# Crystals of three elements compared by minimum optical phonon frequency and shear modulus

For 8 crystals of three elements, the minimum optical phonon frequency and shear modulus given here were calculated with PBEsol+D3(BJ), using SIESTA.

```
crystal               min. optical phonon at Γ (cm⁻¹)  shear modulus (GPa)
LuAl3O6 (R3)                                      149                  113
LiCuS (half-Heusler)                              210                   47
GaInSe2 (R3m)                                      45                   21
MgGeN2 (R3m)                                      143                   67
In2SeS (R3m)                                       42                   18
Zn5Te2S3 (I-4m2)                                   30                   25
MgZnSe2 (P6_3mc)                                   28                   17
MgGeN2 (P3m1)                                     149                   68
```

The highest shear modulus in the table belongs to LuAl3O6 (113 GPa), the lowest to MgZnSe2 (17 GPa). In general, a higher minimum optical phonon frequency goes together with a higher shear modulus in this set, although the relation is not strict. LiCuS and LuAl3O6 illustrate that the relation is not strict: LiCuS has the higher minimum optical phonon frequency of the two (210 cm⁻¹ against 149 cm⁻¹), yet the lower shear modulus (47 GPa against 113 GPa). The 3 crystals that contain selenium have a mean shear modulus of 19 GPa, against 64 GPa for the remaining entries.